Results for crystals that contain indium: mean nearest-neighbour distance, density and density of states near the Fermi level

Below are 9 crystals that contain indium with their mean nearest-neighbour distance, density and density of states near the Fermi level. All values were calculated with PBE using SIESTA.

```
crystal             mean nearest-neighbour distance (Å)  density (g/cm³)  DOS within 0.2 eV of the Fermi level (states/eV per atom)
In2PN (R3m)                                      2.3089              5.3                                                       0.12
InCd2PO2 (I4/mmm)                                2.3662              6.1                                                       0.15
Sc3InN (Pm-3m)                                   2.4256              4.9                                                       0.49
GaIn4As4P (I4mm)                                 2.7521              6.2                                                       0.57
InNiAu2Sn2 (Immm)                                2.7818             11.0                                                       0.48
In4CuPd (I422)                                   2.8353              8.3                                                       0.42
InAgAu2Sn2 (Immm)                                2.9094             10.5                                                       0.42
InAu3 (Cu3Au type)                               3.0005             15.3                                                       0.31
AlInBi2 (Pmmm)                                   3.0928              8.0                                                       0.44
```

There is a general tendency here: the density is mostly higher where the mean nearest-neighbour distance is larger. Not every pair fits. The mean nearest-neighbour distance of AlInBi2 is larger than that of InNiAu2Sn2 (3.0928 Å against 2.7818 Å), and still the density of AlInBi2 is lower (8.0 g/cm³ against 11.0 g/cm³). Compare GaIn4As4P and InNiAu2Sn2: almost the same mean nearest-neighbour distance, at 2.7521 Å and 2.7818 Å, but a density of 6.2 g/cm³ against 11.0 g/cm³. AlInBi2 comes out on top for mean nearest-neighbour distance with 3.0928 Å, while In2PN sits at the bottom with 2.3089 Å.